## Tabulated formation energy and lattice parameter a of crystals with the zinc-blende structure that contain sulfur

The table below lists the formation energy and lattice parameter a of 6 crystals with the zinc-blende structure that contain sulfur, calculated with PET-MAD-S 1.6 in UPET 0.3.1. The mean atomic mass in the table is not a calculated result but follows directly from the chemical formula.

```
crystal  formation energy (eV/atom)   a (Å)  mean atomic mass (u)
GeS                            0.10  6.0711                  52.3
SnS                           −0.12  6.4734                  75.4
HgS                           −0.23  5.9365                 116.3
CdS                           −0.83  5.8768                  72.2
ZnS                           −1.02  5.3906                  48.7
LuS                           −1.61  5.8939                 103.5
```

In general, a higher formation energy goes with a larger lattice parameter a, although the trend is not strict. One counterexample is GeS, whose formation energy of 0.10 eV/atom is higher than that of SnS (−0.12 eV/atom). Its lattice parameter a of 6.0711 Å is nevertheless smaller than the 6.4734 Å found for SnS. Along ZnS −1.02 eV/atom, CdS −0.83 eV/atom, HgS −0.23 eV/atom, where only one element changes down its group, the formation energy increases throughout. Of all entries, GeS shows the highest formation energy and LuS the lowest, with values of 0.10 eV/atom and −1.61 eV/atom.